## Lattice parameter a and bulk modulus of crystals of space group Pmm2 that contain arsenic

This table reports the lattice parameter a and bulk modulus of 12 crystals of space group Pmm2 that contain arsenic, calculated with PBEsol using the unnamed plane-wave code. No calculation is involved in the mean atomic mass, which follows from the composition given by the formula.

```
crystal,mean atomic mass (u),a (Å),bulk modulus (GPa)
Al2B4AsP5,27,3.38,126.03
Al4SbAsP2,46,4.02,73.00
Al6Sb3AsP2,55,4.14,65.67
AlGa3SbAsP2,62,4.01,71.52
GaInAsN,68,3.54,92.33
AlGa3SbAs3,73,4.09,65.00
Ga6Sb3AsP2,77,4.11,63.28
GaInAs2,84,4.15,60.94
In4SbAsP2,90,4.30,56.41
In6Sb3AsP2,99,4.41,51.28
Ga2In2Sb3As,101,4.37,49.52
Ga2In2Bi3As,134,4.47,42.63
```

In most cases, a higher bulk modulus goes together with a smaller lattice parameter a. One deviation concerns Al4SbAsP2 and AlGa3SbAsP2, where the bulk modulus is higher for Al4SbAsP2 (73.00 GPa, compared with 71.52 GPa for AlGa3SbAsP2) but the lattice parameter a of Al4SbAsP2 (4.02 Å) is larger than that of AlGa3SbAsP2 (4.01 Å). Along the series Al6Sb3AsP2 4.14 Å, Ga6Sb3AsP2 4.11 Å, In6Sb3AsP2 4.41 Å, where one element moves down its group, the lattice parameter a does not change in one direction throughout.